# Calculated values: density of states near the Fermi level, lattice parameter a and Fermi velocity of crystals of space group R-3m that contain carbon

Here are density of states near the Fermi level, lattice parameter a and Fermi velocity of 6 crystals of space group R-3m that contain carbon. Every number comes from an LDA calculation in ABINIT.

```
crystal,DOS within 0.2 eV of the Fermi level (states/eV per atom),a (Å),mean Fermi velocity (×10⁵ m/s)
Zr2PC,0.3,3.426,6.2
Zr2CO,0.3,3.238,7.1
Zr2CN,0.3,3.245,8.3
TiTaC2,0.3,3.072,6.9
ZrTaC2,0.3,3.187,7.3
TaNbC2,0.3,3.123,7.5
```

The largest lattice parameter a in the table belongs to Zr2PC (3.426 Å), the smallest to TiTaC2 (3.072 Å). Knowing the Fermi velocity of a crystal here tells you little about its lattice parameter a. 3 of the crystals contain tantalum. Their mean lattice parameter a is 3.127 Å, compared with 3.303 Å for the rest.